I computed the density of states near the Fermi level and work function of 6 films with (010) faces at the PBE+D3(BJ) level with CP2K 2026.2, and the table below summarizes the values. All calculations used structures that had previously been relaxed with PBEsol.

| crystal | crystal structure | film | DOS within 0.2 eV of the Fermi level (states/eV per atom) | work function (eV) |
|---|---|---|---|---|
| AlBPN(010) | Cm | 4.6 Å | 0.300 | 4.32 |
| CuAsS(010) | Pnma | 7.5 Å | 0.306 | 5.03 |
| AgAu(010) | Pmmn | 12.1 Å | 0.320 | 4.65 |
| Al3Cu2(010) | C2/m | 8.7 Å | 0.359 | 4.18 |
| CuAuSn2(010) | Imm2 | 10.5 Å | 0.447 | 4.52 |
| Al5Cu3Ag2(010) | C2/m | 4.1 Å | 0.457 | 4.48 |

The density of states near the Fermi level and the work function do not appear to be related in any clear way here. In this set, the density of states near the Fermi level is highest for Al5Cu3Ag2(010) and lowest for AlBPN(010).